Table of volume per atom and formation energy for crystals of space group P4/mmm

This table contains volume per atom and formation energy of 9 crystals of space group P4/mmm, computed at the PBEsol level with VASP. No calculation is involved in the mean atomic mass, which is fixed by the formula.

| crystal | volume per atom (Å³) | formation energy (eV/atom) | mean atomic mass (u) |
|---|---|---|---|
| PtIrW6 | 15.368 | 0.013 | 186.29 |
| Cd2TeS | 23.654 | −0.303 | 96.12 |
| CaCdAsH | 19.495 | −0.308 | 57.10 |
| Ru2SnPb3O9 | 12.652 | −1.148 | 72.43 |
| Cs2AgSbCl6 | 29.722 | −1.294 | 70.81 |
| La2TiAlS6 | 19.948 | −1.554 | 54.50 |
| La2SnPbO6 | 15.134 | −1.917 | 69.97 |
| K2TaSbO6 | 12.628 | −2.202 | 47.69 |
| Sc3TiAl2O9 | 10.061 | −2.944 | 25.38 |

In general, the formation energy is higher where the mean atomic mass is higher. Not all crystals follow this pattern. For Cs2AgSbCl6, the mean atomic mass is 70.81 u and thus higher than the 57.10 u of CaCdAsH, while the formation energy of Cs2AgSbCl6 (−1.294 eV/atom) is lower than that of CaCdAsH (−0.308 eV/atom). Among the listed crystals, 4 contain oxygen. Their mean formation energy is −2.053 eV/atom, compared with −0.689 eV/atom for the rest. The formation energy ranges from −2.944 eV/atom for Sc3TiAl2O9 to 0.013 eV/atom for PtIrW6.